# Minimum direct gaps of crystals of three elements

The minimum direct gaps of 7 crystals of three elements were calculated with VASP 6.6.1 at the AM05 level and are collected in the table. The geometries used here come from an earlier relaxation with HSE06. The mean atomic mass column is derived from the formula and is not a result of the runs.

```
crystal  structure  minimum direct gap (eV)  mean atomic mass (u)
NbAlO4        C2/m                      3.8                    31
CsPbBr3       Pnma                      3.0                   116
CsGeBr3       Pnma                      2.7                    89
CsSnBr3       Pnma                      2.6                    98
SrSnO3      I4/mcm                      1.9                    51
CuBSe2       I-42d                      1.4                    58
BiFeO3         R3c                      0.9                    63
```

Across these crystals, the mean atomic mass shows no clear trend with the minimum direct gap. Of these crystals, NbAlO4 has the largest minimum direct gap, at 3.8 eV, whilst BiFeO3 has the smallest minimum direct gap, at 0.9 eV.